The following table summarises the minimum optical phonon frequency, mean nearest-neighbour distance, density and maximum zone-centre phonon frequency without LO shift of 10 crystals of space group P-6m2, each calculated with PBEsol as implemented in GPAW 26.7.0.

```
crystal,min. optical phonon at Γ (cm⁻¹),mean nearest-neighbour distance (Å),density (g/cm³),"max. phonon at Γ, no LO shift (cm⁻¹)"
KSr2AsI2,44,3.278,4.07,176.3
AgSn2AsBr2,30,2.870,6.12,161.8
BaLiBi,63,3.101,5.99,337.7
Al2CuSiN4,121,1.874,4.20,705.1
Ca2SeS,100,2.811,2.71,233.4
Ti2SiGe,181,2.567,4.82,409.6
Y4As2S3,36,2.715,4.52,369.0
CsSn2AsBr2,40,3.138,5.19,157.5
W2MoC3,153,2.186,13.51,734.8
Tl3IBr2,29,3.303,6.79,109.0
```

Of all entries, Tl3IBr2 shows the largest mean nearest-neighbour distance, at 3.303 Å, while Al2CuSiN4 shows the smallest mean nearest-neighbour distance, at 1.874 Å. Looking down the table, one sees that the maximum zone-centre phonon frequency without LO shift mostly runs opposite to the mean nearest-neighbour distance: crystals with a larger mean nearest-neighbour distance usually have a lower maximum zone-centre phonon frequency without LO shift. A comparison of KSr2AsI2 with AgSn2AsBr2 runs against this tendency: KSr2AsI2 has a larger mean nearest-neighbour distance (3.278 Å against 2.870 Å), and yet its maximum zone-centre phonon frequency without LO shift, 176.3 cm⁻¹, is higher than the 161.8 cm⁻¹ of AgSn2AsBr2.